For 6 crystals of space group R-3m that contain nitrogen, the table gives the minimum direct gaps as calculated with WC. The calculations were run in GPAW. The calculations start from structures that were relaxed earlier with PBE. The mean atomic mass is taken from the formula of each crystal and does not come from the calculations.

```
crystal  mean atomic mass (u)  minimum direct gap (eV)
Hf5GeN8                  76.9                    0.664
YInN2                    57.9                    1.660
InAlN2                   42.5                    2.058
ScInN2                   46.9                    2.286
Si5GeN8                  23.2                    2.286
ScAlN2                   25.0                    2.503
```

At 2.503 eV, the minimum direct gap of ScAlN2 is the largest in this set, while Hf5GeN8 has the smallest minimum direct gap, 0.664 eV. As a general tendency, the mean atomic mass and the minimum direct gap move in opposite directions: crystals whose mean atomic mass is higher usually have a smaller minimum direct gap. This does not hold for ScInN2 and InAlN2. Although ScInN2 has the higher mean atomic mass of the two (46.9 u against 42.5 u), its minimum direct gap is larger, at 2.286 eV against 2.058 eV.